Calculated distance to the site's neighbours and change in volume per atom of beryllium-doped crystals that contain arsenic

I calculated distance to the site's neighbours and change in volume per atom for 7 beryllium-doped crystals that contain arsenic with PBEsol, using the unnamed code. The results are collected in the table below.

| crystal | crystal structure | defect | mean distance to neighbours (Å) | change in volume (%) |
|---|---|---|---|---|
| AlGaAsN | P3m1 | Be-doped, −1% biaxial strain in the (0001) plane, cell of 36 atoms | 1.6834 | −0.63 |
| Ga3In2AsN4 | P1 | Be-doped, cell of 30 atoms | 1.7744 | −2.18 |
| Al4Ga2As3P3 | P3m1 | Be-doped, cell of 48 atoms | 2.2337 | −1.23 |
| AlGa3SbAsP2 | Aem2 | Be-doped, cell of 32 atoms | 2.2398 | −2.15 |
| Ga3In2As5 | I-4m2 | Be-doped, cell of 30 atoms | 2.2841 | −2.03 |
| GaAs | Pa-3 | Be-doped, cell of 64 atoms | 2.2954 | −1.18 |
| Al5Ga2Sb2As5 | R3m | Be-doped, cell of 42 atoms | 2.3504 | −1.55 |

The largest distance to the site's neighbours in the table belongs to Be-doped Al5Ga2Sb2As5 (2.3504 Å), the smallest to Be-doped AlGaAsN (1.6834 Å). In this table, knowing the distance to the site's neighbours of a crystal tells me little about its change in volume per atom. With distances to the site's neighbours of 2.2337 Å and 2.2398 Å, Be-doped Al4Ga2As3P3 and Be-doped AlGa3SbAsP2 are nearly alike in this respect, but not in change in volume per atom, which is −1.23 % and −2.15 %.